**Crystals that contain titanium: product of resistivity and mean free path and Fermi velocity**

Values of product of resistivity and mean free path and Fermi velocity are given for 7 crystals that contain titanium. All were calculated with r2SCAN in the unnamed code.

| crystal | structure | resistivity × mean free path (×10⁻¹⁶ Ω m²) | mean Fermi velocity (×10⁵ m/s) |
|---|---|---|---|
| TiW3 | Fm-3m | 6.34 | 5.87 |
| TiN | P6_3/mmc | 8.61 | 4.87 |
| ZrTi2C | Cmmm | 11.98 | 3.02 |
| TiN | rock salt | 6.01 | 7.26 |
| TiN | R3m | 42.82 | 2.74 |
| ZrTi2O | Cmmm | 14.88 | 3.15 |
| ZrTi2N | Cmmm | 18.71 | 3.80 |

Crystals with a larger product of resistivity and mean free path tend to have a lower Fermi velocity. An exception is ZrTi2N: its product of resistivity and mean free path is larger than that of ZrTi2C (18.71 ×10⁻¹⁶ Ω m² against 11.98 ×10⁻¹⁶ Ω m²), but its Fermi velocity is higher (3.80 ×10⁵ m/s against 3.02 ×10⁵ m/s). Of all entries, TiN (rock salt) has the highest Fermi velocity, 7.26 ×10⁵ m/s, and TiN (R3m) the lowest Fermi velocity, 2.74 ×10⁵ m/s.